## Band gap, electron affinity and ionisation energy for a set of films with (010) faces that contain oxygen

For 15 films with (010) faces that contain oxygen, the band gap, electron affinity and ionisation energy were computed with LAK, using VASP. The results are given in the table. Before these calculations, the structures were relaxed with a different method, r2SCAN.

```
crystal       crystal structure    film  band gap (eV)  electron affinity (eV)  ionisation energy (eV)
TiGeO4(010)                Cmmm   9.8 Å           1.31                   6.519                     7.8
RbO(010)                   Immm  11.9 Å           1.54                   1.231                     2.8
Ta2O5(010)                 Cmmm  19.7 Å           1.59                   4.311                     5.9
HfO2(010)                P2_1/c  10.3 Å           2.05                   1.868                     3.9
NbVO5(010)                   Cm   9.3 Å           2.06                   4.940                     7.0
MgZn2O3(010)               Imm2  19.4 Å           2.18                   4.169                     6.4
HfGeO4(010)                Cmmm  13.3 Å           2.19                   5.535                     7.7
SiO2(010)                    Cc  13.1 Å           2.27                   4.385                     6.7
NaNO2(010)                 Imm2  13.6 Å           2.34                   4.341                     6.7
SnSiO4(010)                Cmmm  12.9 Å           2.38                   5.198                     7.6
Mg5ZnO6(010)               Cmmm   6.3 Å           2.80                   1.838                     4.6
SiGeO4(010)                  Pc  21.2 Å           3.48                   4.872                     8.4
PbSO3(010)               P2_1/m   5.4 Å           3.74                   2.716                     6.5
MgHf2O5(010)               Cmcm  10.3 Å           3.80                   3.706                     7.5
LiBO2(010)               P2_1/c   4.4 Å           5.95                   1.879                     7.8
```

The electron affinity is largest for TiGeO4(010) (6.519 eV) and smallest for RbO(010) (1.231 eV). Crystals with a larger electron affinity mostly have a higher ionisation energy as well, though this is a tendency and not a strict rule. The trend does not hold for SiO2(010) and LiBO2(010). The electron affinity is 4.385 eV for SiO2(010) and 1.879 eV for LiBO2(010), while the ionisation energy is 6.7 eV and 7.8 eV respectively, so the ionisation energy of SiO2(010) is lower. With electron affinities of 1.868 eV and 1.879 eV, HfO2(010) and LiBO2(010) are hardly different in this respect. Their ionisation energies, 3.9 eV and 7.8 eV, are clearly apart. The mean electron affinity is 5.642 eV for the 3 crystals that contain germanium and 3.382 eV for all others.